### A table of films with (110) faces with their ionisation energy, electron affinity and minimum direct gap

The table lists 6 films with (110) faces with their ionisation energy, electron affinity and minimum direct gap. All values were calculated with optB86b-vdW in VASP 6.6.1. The calculations used structures already relaxed with a different method, r2SCAN.

| crystal | crystal structure | film | ionisation energy (eV) | electron affinity (eV) | minimum direct gap (eV) |
|---|---|---|---|---|---|
| PbO2(110) | rutile | 7.1 Å | 7.756 | 7.40 | 0.359 |
| InAgSe2(110) | I-42d | 13.1 Å | 5.693 | 4.91 | 0.783 |
| InAs(110) | zinc blende | 4.3 Å | 5.198 | 3.72 | 1.476 |
| ZnTe(110) | zinc blende | 12.8 Å | 5.276 | 3.73 | 1.550 |
| Ge2N2O(110) | Cmc2_1 | 19.7 Å | 6.701 | 4.50 | 2.318 |
| PaYO4(110) | I4_1/amd | 7.5 Å | 5.110 | 2.21 | 2.967 |

Here electron affinity and minimum direct gap mostly move in opposite directions. A larger electron affinity usually comes with a smaller minimum direct gap. Ge2N2O(110) and InAs(110) break the pattern. With 4.50 eV against 3.72 eV, Ge2N2O(110) has the larger electron affinity. Its minimum direct gap of 2.318 eV is larger than the 1.476 eV of InAs(110). The largest minimum direct gap belongs to PaYO4(110), with 2.967 eV. The smallest minimum direct gap belongs to PbO2(110), with 0.359 eV.